Defect formation energy, maximum shift of a host atom and outward shift of the neighbours of point defects in crystals that contain platinum

The following table gives defect formation energy, maximum shift of a host atom and outward shift of the neighbours for 12 point defects in crystals that contain platinum, as calculated by SevenNet at the SevenNet-0 level.

| crystal | crystal structure | defect | defect formation energy (eV) | max. shift of a host atom (Å) | mean outward shift of neighbours (Å) |
|---|---|---|---|---|---|
| Nb3Pt | Pm-3n | Nb-on-Pt antisite, cell of 32 atoms | -0.4 | 0.01 | -0.005 |
| CuPt3 | Cu3Au type | Cu vacancy, cell of 31 atoms | 0.9 | 0.03 | -0.033 |
| ScPtSb | half-Heusler | Sc vacancy, cell of 23 atoms | 3.1 | 0.04 | 0.037 |
| Pt | fcc | Pt vacancy, cell of 26 atoms | 0.8 | 0.05 | -0.054 |
| TiPtGe | R3m | Ti vacancy, −0.5% biaxial strain in the (111) plane, cell of 23 atoms | 2.1 | 0.06 | 0.018 |
| PtS2 | – | S vacancy, sheet, cell of 35 atoms | 0.3 | 0.12 | 0.110 |
| PdPtSi | I-4m2 | Si-on-Pt antisite, +3% biaxial strain in the (001) plane, cell of 24 atoms | 1.2 | 0.12 | -0.034 |
| PtIrMo6 | Pm-3 | Mo vacancy, cell of 31 atoms | 2.0 | 0.14 | -0.044 |
| MnPtSb | half-Heusler | Pt vacancy, cell of 23 atoms | 1.5 | 0.21 | -0.131 |
| Ti2Pt2SiGe | R3m | Pt vacancy (next to 3 Ge, 1 Si and 4 Ti), cell of 23 atoms | 2.3 | 0.29 | -0.178 |
| Pd2PtIrSi4 | Pm | Pd vacancy (next to 2 Pd, 2 Pt and 6 Si), cell of 31 atoms | 1.4 | 0.39 | -0.075 |
| Cs2PtCl6 | Fm-3m | Pt vacancy, cell of 35 atoms | 4.1 | 1.97 | -0.143 |

A larger outward shift of the neighbours mostly goes with a smaller maximum shift of a host atom. One exception: outward shift of the neighbours is 0.110 Å for the S vacancy in PtS2 and -0.033 Å for the Cu vacancy in CuPt3, while maximum shift of a host atom is 0.12 Å for the S vacancy in PtS2 and 0.03 Å for the Cu vacancy in CuPt3, so the maximum shift of a host atom of the S vacancy in PtS2 is larger despite its larger outward shift of the neighbours. Another case: the Sc vacancy in ScPtSb has a larger outward shift of the neighbours than the Nb-on-Pt antisite in Nb3Pt (0.037 Å vs. -0.005 Å), while the maximum shift of a host atom of the Sc vacancy in ScPtSb (0.04 Å) is larger than that of the Nb-on-Pt antisite in Nb3Pt (0.01 Å). The largest outward shift of the neighbours in the table is that of the S vacancy in PtS2 (0.110 Å), the smallest that of the Pt vacancy in Ti2Pt2SiGe (-0.178 Å).

All defects are neutral, and defect energies are given relative to the pure elements as the source and sink of atoms.